## Computed minimum direct gap and effective hole mass of crystals that contain magnesium

This table covers 16 crystals that contain magnesium. The minimum direct gap and effective hole mass shown for each were calculated with r2SCAN+rVV10, with the unnamed plane-wave code as the code. Keep in mind that these calculations say nothing about whether each crystal can actually be made. Some are known only on paper.

```
crystal	structure	minimum direct gap (eV)	hole mass (mₑ)
MgCdPb2O4	I4mm	0.63	1.097
MgSnS2	P4/nmm	1.20	1.173
MgZrGe2O5	P3m1	1.51	4.270
MgZn4O5	I-4m2	1.52	0.768
MgZnSn2O4	P4mm	1.72	0.643
MgZn4Te5	I-4m2	1.96	0.275
MgSc2Se4	R-3m	2.19	1.155
Cs2MgPbBr6	Pmm2	2.34	0.220
MgSnO2	P4mm	2.46	1.606
Mg4CdSe2S3	R3m	2.69	0.669
MgZnSn2O6	R3	2.83	2.050
MgZn4S5	I-4m2	2.89	0.487
Mg2AlAgS4	I-42m	3.15	1.726
MgHfAl2O6	P4/mmm	3.68	1.761
MgZnSi2N4	Pc	4.58	1.127
MgSiO3	R3c	6.58	1.775
```

Looking at the minimum direct gap, MgSiO3 comes out on top with 6.58 eV, and MgCdPb2O4 comes last with 0.63 eV. We see no clear link between the minimum direct gap and the effective hole mass for these crystals. MgZrGe2O5 and MgZn4O5 have nearly the same minimum direct gap (1.51 eV and 1.52 eV), but clearly different effective hole masses: 4.270 mₑ for MgZrGe2O5 and 0.768 mₑ for MgZn4O5.